Calculated values of elastic constant C13, mean nearest-neighbour distance and bulk modulus for 12 crystals of three elements follow. All runs used r2SCAN+D3(BJ)-ATM in the unnamed code.

```
crystal   structure  C13 (GPa)  mean nearest-neighbour distance (Å)  bulk modulus (GPa)
SnSeS          P3m1       10.4                                 2.63                  32
GeSeS          P3m1        9.7                                 2.47                  37
HfTiS4        P-3m1        7.8                                 2.48                  38
MoSeS         P-6m2        9.6                                 2.47                  51
Ga3Sb2As      I-4m2       42.5                                 2.56                  60
Al3Sb2As       P3m1       29.7                                 2.56                  62
Zn2SeS        P-4m2       60.3                                 2.36                  74
GaAlAs2       P-4m2       55.0                                 2.45                  76
Al2PN           R3m       63.0                                 2.02                 125
LiAlO2         R-3m       31.8                                 1.95                 160
ZnSiN2         P3m1       91.3                                 1.77                 192
Ge3Sn3N8       R-3m       96.6                                 1.97                 214
```

The highest elastic constant C13 belongs to Ge3Sn3N8, the lowest to HfTiS4. Where the elastic constant C13 is higher, the bulk modulus is mostly higher as well. Compare Zn2SeS and LiAlO2: the elastic constant C13 is 60.3 GPa against 31.8 GPa, the bulk modulus 74 GPa against 160 GPa, so Zn2SeS combines a higher elastic constant C13 with a bulk modulus that is lower. SnSeS and HfTiS4 also deviate. The elastic constant C13 of SnSeS is higher (10.4 GPa against 7.8 GPa), but its bulk modulus, 32 GPa, is lower than the 38 GPa of HfTiS4.